Computed density and volume per atom for a set of crystals of two elements

Using PBEsol+D4 as implemented in the unnamed code, we computed the density and volume per atom of 14 crystals of two elements, and the table shows them side by side. The mean atomic mass column is read off the formula, not computed in the runs.

```json
[
  {"crystal": "SiC (wurtzite)", "mean atomic mass (u)": 20, "density (g/cm³)": 3.3, "volume per atom (Å³)": 10.23},
  {"crystal": "NbC (rock salt)", "mean atomic mass (u)": 52, "density (g/cm³)": 8.0, "volume per atom (Å³)": 10.91},
  {"crystal": "TiPd (CsCl type)", "mean atomic mass (u)": 77, "density (g/cm³)": 8.4, "volume per atom (Å³)": 15.21},
  {"crystal": "Al2Cu (I4/mmm)", "mean atomic mass (u)": 39, "density (g/cm³)": 4.2, "volume per atom (Å³)": 15.35},
  {"crystal": "ScAl3 (Cu3Au type)", "mean atomic mass (u)": 31, "density (g/cm³)": 3.2, "volume per atom (Å³)": 16.54},
  {"crystal": "HfPd (CsCl type)", "mean atomic mass (u)": 142, "density (g/cm³)": 13.4, "volume per atom (Å³)": 17.59},
  {"crystal": "Hf2Si (I4/mcm)", "mean atomic mass (u)": 128, "density (g/cm³)": 11.8, "volume per atom (Å³)": 17.99},
  {"crystal": "ZnS (zinc blende)", "mean atomic mass (u)": 49, "density (g/cm³)": 4.3, "volume per atom (Å³)": 18.87},
  {"crystal": "CuI (zinc blende)", "mean atomic mass (u)": 95, "density (g/cm³)": 6.2, "volume per atom (Å³)": 25.56},
  {"crystal": "InAs (zinc blende)", "mean atomic mass (u)": 95, "density (g/cm³)": 5.7, "volume per atom (Å³)": 27.67},
  {"crystal": "BaS (rock salt)", "mean atomic mass (u)": 85, "density (g/cm³)": 4.5, "volume per atom (Å³)": 31.21},
  {"crystal": "TlBr (CsCl type)", "mean atomic mass (u)": 142, "density (g/cm³)": 7.5, "volume per atom (Å³)": 31.46},
  {"crystal": "CdTe (zinc blende)", "mean atomic mass (u)": 120, "density (g/cm³)": 6.0, "volume per atom (Å³)": 33.40},
  {"crystal": "HgTe (zinc blende)", "mean atomic mass (u)": 164, "density (g/cm³)": 8.1, "volume per atom (Å³)": 33.73}
]
```

Where the density is higher, the mean atomic mass is usually higher too. One pair that goes against it is TiPd and CdTe. Although TiPd has the higher density, 8.4 g/cm³ compared with 6.0 g/cm³, its mean atomic mass of 77 u is lower than the 120 u of CdTe. Density is mean atomic mass over volume per atom. For CdTe the volume term wins: its atoms take up 33.40 Å³ each against 15.21 Å³ for TiPd, which more than offsets their greater mass and makes it the less dense of the two. NbC and InAs likewise do not follow the rule. The density of NbC is 8.0 g/cm³ and thus higher than that of InAs at 5.7 g/cm³, whereas the mean atomic mass of NbC, 52 u, is lower than that of InAs, 95 u. Each atom of InAs occupies 27.67 Å³, each atom of NbC only 10.91 Å³. Since density equals mean atomic mass divided by volume per atom, this difference in volume is enough to make InAs the less dense crystal despite its heavier atoms. Compare NbC and HgTe: nearly equal in density (8.0 g/cm³ and 8.1 g/cm³), they differ clearly in mean atomic mass (52 u and 164 u).